# Crystals of space group Cc that contain phosphorus, band gap, mean nearest-neighbour distance, formation energy and lattice parameter c

Here are calculated band gap, mean nearest-neighbour distance, formation energy and lattice parameter c for 7 crystals of space group Cc that contain phosphorus. The calculations were done with LDA in CP2K 2026.2.

```
crystal  band gap (eV)  mean nearest-neighbour distance (Å)  formation energy (eV/atom)  c (Å)
Al3BP4            0.98                                 2.15                     -0.4419   6.31
Si5GeP8           0.50                                 2.23                      0.0131   6.95
Al3GaP4           1.46                                 2.35                     -0.5843   6.64
Al3AsP2           1.43                                 2.36                     -0.5889   6.73
Al4As3P           1.43                                 2.40                     -0.5303   6.83
AlIn2P3           1.38                                 2.40                     -0.3515   7.73
ZnSnSbP           0.35                                 2.45                     -0.0896   7.18
```

Sorting by formation energy puts the crystals roughly, but not exactly, in order of falling band gap. One case against the trend: for Si5GeP8 the formation energy is 0.0131 eV/atom and the band gap is 0.50 eV, for ZnSnSbP the formation energy is -0.0896 eV/atom and the band gap is 0.35 eV. The higher formation energy here comes with the larger band gap. The highest formation energy in the table belongs to Si5GeP8 (0.0131 eV/atom), the lowest to Al3AsP2 (-0.5889 eV/atom). LDA usually underestimates band gaps relative to measurement.